Values of outward shift of the neighbours and maximum shift of a host atom for point defects in crystals that contain zirconium

Below are 9 point defects in crystals that contain zirconium with their outward shift of the neighbours and maximum shift of a host atom. The values come from calculations with CHGNet 0.3.0, run in the chgnet package.

| crystal | crystal structure | defect | mean outward shift of neighbours (Å) | max. shift of a host atom (Å) |
|---|---|---|---|---|
| Ba2ZrHfO6 | P4/mmm | Hf-on-Zr antisite, cell of 40 atoms | -0.018 | 0.023 |
| Zr3HfO8 | Amm2 | Hf-on-Zr antisite (site 2 of 2), cell of 24 atoms | -0.040 | 0.045 |
| ZrVF6 | Fm-3m | Zr-on-V antisite, cell of 32 atoms | -0.046 | 0.061 |
| ZrHfTi2N2 | Cmmm | Hf vacancy, cell of 23 atoms | 0.091 | 0.094 |
| Zr2HfTiSi4 | Pm | Zr vacancy (site 1 of 2), cell of 31 atoms | -0.082 | 0.127 |
| ZrSi5C6 | R3 | Si vacancy (site 3 of 3), cell of 23 atoms | 0.115 | 0.141 |
| ZrHf2Se3S3 | – | S vacancy (next to 2 Hf and 1 Zr), sheet, cell of 26 atoms | 0.242 | 0.270 |
| ZrHfO4 | P-4m2 | Hf vacancy, cell of 23 atoms | 0.322 | 0.326 |
| ZrSiC2 | R3m | Si-on-Zr antisite, cell of 28 atoms | -0.220 | 0.342 |

- No clear link between maximum shift of a host atom and outward shift of the neighbours appears in these data.
- Of these crystals, the Hf vacancy in ZrHfO4 has the largest outward shift of the neighbours, at 0.322 Å. The Si-on-Zr antisite in ZrSiC2 has the smallest outward shift of the neighbours, at -0.220 Å.
- The table can be split by whether the crystals contain silicon. The 3 that do have a mean outward shift of the neighbours of -0.062 Å. The others have a mean of 0.092 Å.